The table below lists the density and band gap of 9 crystals of space group P-43m, all calculated with r2SCAN in VASP.

```
crystal,density (g/cm³),band gap (eV)
V4W4Si3Sn,8.84,0.0
Cu7Ag4AuSn4,9.96,0.0
Hg3Sb2P4,6.69,0.0
Ta3SiGe4,7.41,0.0
NiCu4Pd7Sn4,10.49,0.0
YAl3N4,3.85,3.0
Pt4Si3Ge5,9.80,0.0
V3Ge4Sn,4.81,0.0
Ca4Cl5F3,2.59,5.8
```

The density is highest for NiCu4Pd7Sn4, at 10.49 g/cm³, and lowest for Ca4Cl5F3, at 2.59 g/cm³. Crystals with a higher density tend to have a smaller band gap. Averaged over the 4 crystals that contain tin, the density comes to 8.53 g/cm³, compared with 6.07 g/cm³ for the rest of the table.